Surface energy, work function and density of states near the Fermi level for films with (11-20) faces

For each of 9 films with (11-20) faces, the surface energy, work function and density of states near the Fermi level were calculated using PBE as implemented in CP2K, and the results are collected in the following table.

```
crystal	crystal structure	film	surface energy (J/m²)	work function (eV)	DOS within 0.2 eV of the Fermi level (states/eV per atom)
Si4GeC(11-20)	P3m1	7.3 Å	1.2	4.720	0.185
Ni2SeS(11-20)	P-6m2	7.1 Å	0.2	4.902	1.105
NbN(11-20)	NiAs type	4.5 Å	2.5	3.879	0.747
Nb3VN4(11-20)	P-6m2	7.3 Å	2.7	3.963	0.611
Al4CoRh(11-20)	R-3m	4.1 Å	1.5	4.337	0.739
BaHfO2(11-20)	R3m	3.7 Å	0.1	2.006	0.674
Re(11-20)	hcp	8.3 Å	3.2	4.540	0.781
CdCu2Sn(11-20)	P-6m2	4.2 Å	0.8	4.191	0.682
HfMoN2(11-20)	P-6m2	8.9 Å	2.1	3.970	0.453
```

The values of surface energy span the interval between 0.1 J/m², for BaHfO2(11-20), and 3.2 J/m², for Re(11-20). No clear relation between the work function and the surface energy is apparent in this table. A mean surface energy of 2.4 J/m² is found for the 3 crystals that contain nitrogen, and a mean of 1.2 J/m² for all others.